Computed formation energy, mean nearest-neighbour distance and density of crystals that contain magnesium

The table below lists formation energy, mean nearest-neighbour distance and density for 9 crystals that contain magnesium. These are calculated values, obtained with MACE-MPA-0 using MACE 0.3.16.

| crystal | structure | formation energy (eV/atom) | mean nearest-neighbour distance (Å) | density (g/cm³) |
|---|---|---|---|---|
| Mg2In2HgPb | Pm | -0.052 | 3.10 | 7.5 |
| Mg3SiS | Imma | -0.415 | 2.56 | 2.0 |
| MgZn4S5 | R3m | -0.928 | 2.37 | 3.6 |
| MgPt6PbO8 | Pm-3 | -0.838 | 2.13 | 12.8 |
| Mg4ZnO5 | R-3m | -2.554 | 2.13 | 4.1 |
| Mg2HfTiO6 | Fm-3m | -2.709 | 2.11 | 5.0 |
| MgZn4GeO6 | P3m1 | -1.639 | 2.00 | 4.8 |
| MgZn2O3 | Cm | -1.963 | 1.99 | 4.6 |
| MgSb2O6 | Cmmm | -1.870 | 1.98 | 5.7 |

Looking at the formation energy, the range runs from -2.709 eV/atom for Mg2HfTiO6 up to -0.052 eV/atom for Mg2In2HgPb. In most cases, a crystal whose mean nearest-neighbour distance is larger also has a formation energy that is higher. Mg2HfTiO6 and MgSb2O6 are a case where the trend breaks. Although Mg2HfTiO6 has the larger mean nearest-neighbour distance, at 2.11 Å versus 1.98 Å, its formation energy is lower, at -2.709 eV/atom versus -1.870 eV/atom. Mg4ZnO5 and MgZn4GeO6 are another exception: Mg4ZnO5 has the larger mean nearest-neighbour distance of the two (2.13 Å against 2.00 Å), yet its formation energy is lower, at -2.554 eV/atom compared with -1.639 eV/atom for MgZn4GeO6. It is worth remembering that a calculation of this type cannot say whether a crystal can be made. Some of the ones listed here exist only on paper.